The table below lists the distance to the site's neighbours and change in volume per atom of 10 point defects in crystals that contain rhodium, all calculated with r2SCAN in GPAW 26.7.0.

| crystal | crystal structure | defect | mean distance to neighbours (Å) | change in volume (%) |
|---|---|---|---|---|
| LaRh3B | Pm-3m | 25% Al | 2.348 | 5.452 |
| RhRu | P-3m1 | 25% Pt | 2.760 | 1.461 |
| RhSbS | P2_13 | 12.5% Cl | 2.595 | 1.426 |
| NbRh3 | Cu3Au type | 16.7% Pd | 2.751 | 0.813 |
| YRh | CsCl type | 25% Ir | 2.962 | -0.185 |
| ScRh3B | Pm-3m | 25% C | 2.026 | -0.392 |
| Rh | fcc | 12.5% Fe | 2.696 | -0.656 |
| Rh2O3 | R-3c | 16.7% N | 1.996 | -0.806 |
| TaCo2Rh | P4/mmm | 25% Ni | 2.578 | -1.738 |
| RhRu7 | P-6m2 | 14.3% Mn | 2.608 | -2.444 |

The largest distance to the site's neighbours in the table belongs to YRh with 25% Ir (2.962 Å). The smallest belongs to Rh2O3 with 16.7% N (1.996 Å). For these crystals, knowing the distance to the site's neighbours doesn't tell you much about the change in volume per atom. Although RhSbS with 12.5% Cl and RhRu7 with 14.3% Mn nearly match in distance to the site's neighbours (2.595 Å, 2.608 Å), their change in volume per atom values of 1.426 % and -2.444 % are clearly apart.